**Calculated mean nearest-neighbour distance, Debye temperature and Young's modulus of crystals of space group I-4m2 that contain tellurium**

Calculated mean nearest-neighbour distance, Debye temperature and Young's modulus are tabulated for 15 crystals of space group I-4m2 that contain tellurium. Calculations were done with PET-OMAD-S in UPET.

```
crystal      mean nearest-neighbour distance (Å)  elastic Debye temperature (K)  Young's modulus (GPa)
KLiHgTe2                                    3.03                            121                   18.9
MgHg2Te3                                    2.80                            116                   22.7
MgCd2Te3                                    2.80                            157                   32.2
Cd2HgTe2Se                                  2.73                            145                   33.8
ZnHg2Te3                                    2.73                            150                   39.9
Mg2Zn2CdTe5                                 2.70                            188                   41.4
Mg2HgTe2Se                                  2.70                            153                   29.4
MgZn2Te3                                    2.66                            204                   47.4
Cd5TeSe4                                    2.66                            173                   39.3
Cd5Te2SeS2                                  2.63                            180                   40.9
Zn2HgTe2Se                                  2.59                            192                   53.0
Zn3Te2S                                     2.50                            254                   69.2
Zn5Te2SeS2                                  2.44                            271                   72.9
Be2HgTe2Se                                  2.43                            238                   70.5
Zn3TeS2                                     2.39                            287                   74.5
```

Of all entries, Zn3TeS2 has the highest Debye temperature (287 K) and MgHg2Te3 the lowest (116 K). A higher Debye temperature mostly goes with a higher Young's modulus here. The trend is not followed by MgCd2Te3 and ZnHg2Te3. The Debye temperature of MgCd2Te3 is higher (157 K, against 150 K for ZnHg2Te3), while the Young's modulus of MgCd2Te3, at 32.2 GPa, is lower than the 39.9 GPa of ZnHg2Te3. Averaged over the 4 crystals that contain sulfur, the Debye temperature is 248 K. Over the remaining crystals it is 167 K.